For 11 crystals of space group I4mm that contain cobalt, the transverse speed of sound, maximum zone-centre phonon frequency without LO shift and minimum optical phonon frequency were calculated with PET-OMat-S in UPET 0.3.1, and the results are collected in the table.

| crystal | transverse speed of sound (km/s) | max. phonon at Γ, no LO shift (cm⁻¹) | min. optical phonon at Γ (cm⁻¹) |
|---|---|---|---|
| CoNiPtSi6 | 2.6 | 390.65 | 89.19 |
| CoNiIrSi6 | 2.7 | 377.09 | 102.06 |
| AlCoRu | 3.4 | 331.98 | 201.35 |
| AlCoNi | 3.0 | 324.51 | 202.86 |
| AlCoCu | 3.1 | 312.02 | 196.86 |
| MnFeCo | 3.2 | 287.12 | 229.90 |
| Mn2Fe2Co | 3.2 | 272.67 | 162.30 |
| CoNiCu | 2.9 | 262.67 | 157.84 |
| CoRhRu | 3.6 | 251.72 | 149.32 |
| CoCuPt | 2.5 | 249.07 | 132.27 |
| CoCu3Ag | 2.2 | 245.67 | 81.83 |

As a rule, the crystals with the higher transverse speed of sound are also those whose minimum optical phonon frequency is higher. One counterexample is CoRhRu, whose transverse speed of sound of 3.6 km/s is higher than that of AlCoNi (3.0 km/s), although its minimum optical phonon frequency, 149.32 cm⁻¹, is lower than the 202.86 cm⁻¹ of AlCoNi. The highest transverse speed of sound in the table belongs to CoRhRu (3.6 km/s), the lowest to CoCu3Ag (2.2 km/s). Grouping the table shows a mean transverse speed of sound of 2.7 km/s among the 4 crystals that contain copper and of 3.1 km/s among the remainder.